## Crystals of space group P2_1/m that contain phosphorus: band gap and lattice parameter c

Here we look at 9 crystals of space group P2_1/m that contain phosphorus. For each one, the table gives the band gap and lattice parameter c, calculated with LDA using CP2K.

| crystal | band gap (eV) | c (Å) |
|---|---|---|
| Al2AsP | 0.34 | 6.977 |
| Ge3P2N2 | 0.34 | 8.867 |
| Ag3SnP7 | 0.33 | 6.429 |
| Ag3SiP7 | 0.22 | 6.220 |
| BiP2 | 0.00 | 7.130 |
| SbP2 | 0.00 | 7.857 |
| Si3P2N2 | 0.00 | 8.280 |
| SnP2 | 0.00 | 7.365 |
| Ti3P2N2 | 0.00 | 7.272 |

- Among these crystals, the lattice parameter c is largest for Ge3P2N2, where it reaches 8.867 Å. It is smallest for Ag3SiP7, at 6.220 Å.
- It is natural to ask whether the lattice parameter c and the band gap are linked. For the crystals in this table, there is no clear sign that they are.
- On average, the lattice parameter c is 8.140 Å for the 3 crystals that contain nitrogen and 6.996 Å for all the others.